### Crystals with the bcc structure: mean nearest-neighbour distance, elastic constant C44 and density of states near the Fermi level

I ran 6 crystals with the bcc structure through SIESTA at the PW91 level. The table gives their mean nearest-neighbour distance, elastic constant C44 and density of states near the Fermi level.

```
crystal  mean nearest-neighbour distance (Å)  C44 (GPa)  DOS within 0.2 eV of the Fermi level (states/eV per atom)
Mn                                    2.4227      130.2                                                        2.0
Nb                                    2.8672       10.8                                                        1.5
In                                    3.3226        6.2                                                        0.5
Li                                    2.9574       13.2                                                        0.5
Au                                    2.8720       78.6                                                        0.3
Ag                                    2.8624       58.2                                                        0.3
```

There is a rough inverse trend. A higher elastic constant C44 mostly comes with a smaller mean nearest-neighbour distance. Li and Nb go against this. Li has the higher elastic constant C44 of the two (13.2 GPa against 10.8 GPa), but its mean nearest-neighbour distance is larger: 2.9574 Å against 2.8672 Å. Of all these crystals, In has the largest mean nearest-neighbour distance and Mn the smallest. The values are 3.3226 Å and 2.4227 Å.